The table below lists the ionisation energy and minimum direct gap of 10 films with (010) faces that contain arsenic, all calculated with PBE0@PBE in GPAW. Structural relaxation was done separately, with PBE, before the properties were calculated.

| crystal | crystal structure | film | ionisation energy (eV) | minimum direct gap (eV) |
|---|---|---|---|---|
| Al2GaAsP2(010) | Imm2 | 3.9 Å | 6.4 | 3.522 |
| Ga5AsP4(010) | Cm | 3.9 Å | 6.3 | 3.381 |
| Al2AsP(010) | Cm | 17.9 Å | 6.3 | 2.823 |
| AlIn2As2P(010) | Cm | 4.2 Å | 6.2 | 3.192 |
| Al2Ga2InAs5(010) | Cm | 4.1 Å | 6.1 | 3.133 |
| AlGa4As5(010) | Cm | 8.2 Å | 5.8 | 2.582 |
| AlGa2As3(010) | Imm2 | 18.3 Å | 5.8 | 2.366 |
| AlGaInAs3(010) | Imm2 | 6.2 Å | 5.8 | 2.178 |
| Ga3SbAsP(010) | Cm | 8.2 Å | 5.6 | 2.445 |
| BaGa2As2(010) | P2_1/c | 5.1 Å | 4.1 | 2.175 |

- As a rule, though not without exceptions, the crystals whose ionisation energy is higher are also those whose minimum direct gap is larger.
- Not every pair follows this rule. With 5.8 eV against 5.6 eV, AlGaInAs3(010) has a higher ionisation energy than Ga3SbAsP(010), but its minimum direct gap is smaller: 2.178 eV compared with 2.445 eV.
- If the table is divided into the 5 crystals that contain phosphorus and the others, the mean minimum direct gap of the two groups is 3.073 eV and 2.487 eV respectively.